This entry collects net spin moment per atom and lattice parameter a of 7 crystals of space group F222, each obtained with PBE in VASP.

\begin{tabular}{lrr}
\hline
crystal & net moment per atom (μB) & a (Å) \\
\hline
TiTaAl4 & 0.069 & 5.145 \\
TiAl4W & 0.151 & 5.020 \\
TiNbAl4 & 0.083 & 5.178 \\
VAlCu4O6 & 0.009 & 5.790 \\
TiAl4Mo & 0.158 & 5.029 \\
Cr5Tl2Sn & 0.000 & 5.341 \\
SrCr2Ga2 & 0.000 & 6.157 \\
\hline
\end{tabular}

The mean net spin moment per atom is 0.115 μB for the 4 crystals that contain titanium and 0.003 μB for all others. Crystals with a larger net spin moment per atom mostly have a smaller lattice parameter a, though not without exception. The tendency does not hold for TiNbAl4 and TiTaAl4. With a larger net spin moment per atom (0.083 μB against 0.069 μB), TiNbAl4 still has a larger lattice parameter a (5.178 Å against 5.145 Å).